Values of Young's modulus, elastic constant C12 and elastic constant C13 for a set of crystals that contain sulfur

Each row of the table is one of 11 crystals that contain sulfur. The Young's modulus, elastic constant C12 and elastic constant C13 are given for each. The calculations used SevenNet-l3i5 and were run in SevenNet.

```
crystal      structure  Young's modulus (GPa)  C12 (GPa)  C13 (GPa)
Zn2SeS          P4/mmm                     85      45.54         64
Ni3SnPbS2         R-3m                     54      55.38         50
Ag3Bi2SbS6       P-3m1                     41      54.73         50
GaCuS2        P6_3/mmc                     47      37.49         46
La2HSeSF         P-6m2                     96      76.11         38
Mg3Zn2Se2S3        R3m                     50      43.51         37
Zn6Se5S             R3                     60      48.17         36
Mg6Se5S             R3                     47      37.23         31
AlTlSeS            R3m                     54      35.60         28
Ge4SeS7            R3m                     61      26.87         24
Li2NbBiS6          R-3                     31      10.08         18
```

For La2HSeSF the elastic constant C12 is 76.11 GPa. No crystal in the table goes above that. For Li2NbBiS6 it is 10.08 GPa, and none goes below. Now compare elastic constant C13 and elastic constant C12. Crystals with a higher elastic constant C13 mostly have a higher elastic constant C12 as well. This is a tendency, not a strict rule. Not every pair follows the trend. For Zn2SeS the elastic constant C13 is 64 GPa and the elastic constant C12 is 45.54 GPa. For La2HSeSF they are 38 GPa and 76.11 GPa. So Zn2SeS has the higher elastic constant C13, but its elastic constant C12 is lower.